Tabulated defect formation energy, density of states near the Fermi level and outward shift of the neighbours of point defects in crystals that contain calcium

The table below lists the defect formation energy, density of states near the Fermi level and outward shift of the neighbours of 10 point defects in crystals that contain calcium, calculated with PBE in VASP.

```
crystal     crystal structure                                      defect  defect formation energy (eV)  DOS within 0.4 eV of the Fermi level (states/eV per atom)  mean outward shift of neighbours (Å)
CaLiMg2                P4/mmm         Li-on-Mg antisite, cell of 32 atoms                           0.1                                                      0.620                                   0.0
CaRuN2                    R3m   N vacancy (4-fold site), cell of 27 atoms                           0.6                                                      0.595                                   0.2
CaMg4Hf                 P-6m2  Mg vacancy (site 2 of 3), cell of 35 atoms                           0.7                                                      0.969                                  −0.1
CaPt2             cubic Laves                Pt vacancy, cell of 23 atoms                           0.8                                                      0.591                                   0.0
CaZrIn3Sn3               P4mm                Ca vacancy, cell of 31 atoms                           1.5                                                      0.540                                  −0.1
CaZn2Sb2                P-3m1                Sb vacancy, cell of 29 atoms                           2.0                                                      0.144                                  −0.4
CaAl2GeC                 P3m1                Ca vacancy, cell of 29 atoms                           2.1                                                      0.175                                  −0.1
CaCu2O3                  Pmmn   O vacancy (4-fold site), cell of 23 atoms                           2.7                                                      0.330                                  −0.1
CaBe2Ge2               P4/nmm                Ca vacancy, cell of 29 atoms                           2.8                                                      0.201                                   0.0
CaIrO3                   Cmcm   O vacancy (4-fold site), cell of 29 atoms                           3.5                                                      0.518                                  −0.1
```

Among these crystals, the O vacancy in CaIrO3 has the highest defect formation energy, at 3.5 eV, and the Li-on-Mg antisite in CaLiMg2 the lowest, at 0.1 eV. In general, a higher density of states near the Fermi level goes with a lower defect formation energy, although the trend is not strict. One counterexample is the O vacancy in CaIrO3, whose density of states near the Fermi level of 0.518 states/eV per atom is higher than that of the Sb vacancy in CaZn2Sb2 (0.144 states/eV per atom). Its defect formation energy of 3.5 eV is nevertheless higher than the 2.0 eV found for the Sb vacancy in CaZn2Sb2.

Each defect is neutral. Its energy is taken for atoms exchanged with the pure elements.